### Table of minimum direct gap and ionisation energy for films with (111) faces

For 7 films with (111) faces, the table gives the minimum direct gap and ionisation energy as calculated with PBE using Quantum ESPRESSO.

| crystal | crystal structure | film | minimum direct gap (eV) | ionisation energy (eV) |
|---|---|---|---|---|
| CsRbS(111) | – | 9 Å, Cs at the surface | 1.8 | 2.5 |
| Mg2Sn(111) | antifluorite | 15.7 Å | 0.8 | 3.3 |
| C(111) | diamond | 18.6 Å, H-capped | 2.6 | 3.5 |
| SrH2(111) | fluorite | 6.8 Å | 3.2 | 4.4 |
| Cs2SnCl6(111) | Fm-3m | 12.4 Å | 2.7 | 6.9 |
| CaF2(111) | fluorite | 12.5 Å | 6.9 | 8.1 |
| CdF2(111) | fluorite | 12.7 Å | 3.3 | 8.3 |

The highest ionisation energy is found for CdF2(111) and the lowest for CsRbS(111), with 8.3 eV and 2.5 eV. A larger minimum direct gap mostly goes with a higher ionisation energy. Compared with Mg2Sn(111), CsRbS(111) has the larger minimum direct gap (1.8 eV against 0.8 eV) and still the lower ionisation energy (2.5 eV against 3.3 eV).